# Calculated defect formation energy and maximum shift of a host atom of point defects in crystals that contain iridium

This table shows the defect formation energy and maximum shift of a host atom of 12 point defects in crystals that contain iridium. None of the values is measured: all were calculated in VASP with PBE.

```
crystal      crystal structure                                                      defect  defect formation energy (eV)  max. shift of a host atom (Å)
IrRu                    P4/mmm                         Ru-on-Ir antisite, cell of 32 atoms                         0.105                            0.0
MgAl2Ir                Heusler                         Mg-on-Al antisite, cell of 32 atoms                         0.381                            0.1
Al5Cu2AgIr2                 Cm                 Cu vacancy (10-fold site), cell of 29 atoms                         1.107                            0.3
Ti2PdIrSi4                  Pm                                Pd vacancy, cell of 31 atoms                         1.282                            0.5
CoIrSi2                   P2_1  Si vacancy (next to 3 Co, 4 Ir and 6 Si), cell of 31 atoms                         1.569                            0.2
Ir2P              antifluorite                            O interstitial, cell of 25 atoms                         1.759                            0.0
Al2PtIr                 P4/mmm                         Ir-on-Al antisite, cell of 32 atoms                         1.930                            0.2
Rh3IrO8                   C2/m                   O vacancy (site 3 of 3), cell of 23 atoms                         2.613                            0.1
YCoIrSi2                 I-4m2                          Y-on-Co antisite, cell of 25 atoms                         2.732                            0.3
RhIrO4                    Cmmm         O vacancy (next to 2 Ir and 1 Rh), cell of 23 atoms                         2.999                            0.2
La2Ir2I               P6_3/mmc                                 I vacancy, cell of 29 atoms                         3.470                            0.0
Ir                         hcp                           Ir interstitial, cell of 37 atoms                         9.328                            1.1
```

Knowing the maximum shift of a host atom of a crystal here tells us little about its defect formation energy. The defect formation energy of the Ir interstitial in Ir, 9.328 eV, is the highest in the table, while that of the Ru-on-Ir antisite in IrRu, 0.105 eV, is the lowest. These energies describe neutral defects, where any added or removed atoms are exchanged with the pure elements.